Using PET-OMat-S in UPET, elastic constant C13, elastic constant C11 and lattice parameter a were calculated for 8 crystals of space group P-6 that contain selenium, and the table gives the results.

```
crystal	C13 (GPa)	C11 (GPa)	a (Å)
CdW6PbSe6	32.89	42.1	8.88
CdW6SnSe6	28.32	42.5	8.77
Ba2CuSe3	8.69	40.6	7.38
CaHgGeSe3	9.75	21.8	7.12
CaCdGeSe3	14.47	59.9	7.11
CaMgGeSe3	11.87	67.1	7.01
CaZnGeSe3	11.71	64.6	6.95
CaCuGeSe3	17.61	89.5	6.71
```

The lattice parameter a and the elastic constant C11 tend to move in opposite directions: a crystal whose lattice parameter a is larger usually has a lower elastic constant C11. CdW6PbSe6 runs against this: its lattice parameter a is larger than that of CaHgGeSe3 (8.88 Å against 7.12 Å), yet its elastic constant C11, 42.1 GPa, is higher than the 21.8 GPa of CaHgGeSe3. On average, the lattice parameter a is 6.98 Å for the 5 crystals that contain calcium and 8.34 Å for the others.

Calculations of this kind do not show whether all of these crystals can be made, and some of them exist only on paper.